**Calculated volume per atom and Drude plasma energy of crystals that contain nickel**

Calculated volume per atom and Drude plasma energy are tabulated for 12 crystals that contain nickel. Calculations were done with PBEsol in VASP. The mean atomic mass is given by the chemical formula alone and was not calculated.

| crystal | structure | volume per atom (Å³) | mean atomic mass (u) | Drude plasma energy (eV) |
|---|---|---|---|---|
| NiPt | P-3m1 | 13.1 | 126.89 | 6.44 |
| NiIrRu | I4mm | 12.7 | 117.33 | 6.83 |
| NiTe2 | CdI2 type | 21.8 | 104.63 | 5.38 |
| NiCu2Pt | C2/m | 12.1 | 95.22 | 5.83 |
| NiRu3 | Cu3Au type | 12.7 | 90.48 | 7.65 |
| Sr2NiCuSb2 | P-6m2 | 25.0 | 90.17 | 3.19 |
| Al3NiPtRh | P3m1 | 13.2 | 72.94 | 6.20 |
| CoNiMo | P3m1 | 12.1 | 71.19 | 5.64 |
| LuNi2GeB2 | I4/mmm | 12.6 | 64.43 | 4.81 |
| Fe2CoNi | P-6m2 | 10.6 | 57.33 | 5.22 |
| TiAlCoNi | P4mm | 12.3 | 48.12 | 4.30 |
| Al3FeNi2 | P-3m1 | 11.6 | 42.36 | 4.53 |

The highest Drude plasma energy is found for NiRu3 (7.65 eV), the lowest for Sr2NiCuSb2 (3.19 eV). A tendency is seen: as the mean atomic mass rises, the Drude plasma energy mostly rises with it.

Against this trend, the Drude plasma energy of Sr2NiCuSb2 (3.19 eV) is lower than that of Fe2CoNi (5.22 eV), even though the mean atomic mass of Sr2NiCuSb2 (90.17 u) is higher than that of Fe2CoNi (57.33 u). A close match in mean atomic mass is found for NiRu3 and Sr2NiCuSb2, at 90.48 u and 90.17 u. In Drude plasma energy they are clearly apart, at 7.65 eV and 3.19 eV.